# Results for maximum gap near the Fermi level and defect formation energy of point defects in crystals that contain chlorine

The following table gives the calculated maximum gap near the Fermi level and defect formation energy of 7 point defects in crystals that contain chlorine. The calculations were carried out with PBEsol in CP2K.

| crystal | crystal structure | defect | max. gap near the Fermi level (eV) | defect formation energy (eV) |
|---|---|---|---|---|
| CaH2CClO3 | C2/m | Ca vacancy, cell of 31 atoms | 3.53 | 8.4 |
| Sc2BiClO4 | P4/mmm | Li interstitial, cell of 33 atoms | 2.46 | 0.0 |
| Cs2AlAgCl6 | Fm-3m | Cs vacancy, cell of 39 atoms | 2.02 | 5.2 |
| Bi2BrClO2 | – | Br-on-Cl antisite, sheet, cell of 24 atoms | 2.62 | 0.3 |
| ZrHfN2Cl2 | – | N vacancy (next to 3 Hf and 1 Zr), sheet, cell of 23 atoms | 1.15 | 3.8 |
| AgCl | rock salt | Li interstitial, cell of 33 atoms | 0.44 | -1.3 |
| PbClF | P4/nmm | Pb vacancy, cell of 23 atoms | 3.27 | 5.8 |

- As a rule, though not without exceptions, the crystals with the higher defect formation energies are also those with the larger maximum gaps near the Fermi level.
- An exception is provided by the Cs vacancy in Cs2AlAgCl6 and the Br-on-Cl antisite in Bi2BrClO2. The defect formation energy is higher for the Cs vacancy in Cs2AlAgCl6, at 5.2 eV compared with 0.3 eV, yet the maximum gap near the Fermi level of the Cs vacancy in Cs2AlAgCl6 is smaller, at 2.02 eV compared with 2.62 eV.
- The largest maximum gap near the Fermi level in the table is found for the Ca vacancy in CaH2CClO3 (3.53 eV), and the smallest maximum gap near the Fermi level for the Li interstitial in AgCl (0.44 eV).

The defect energies refer to neutral defects, with atoms exchanged with the pure elements.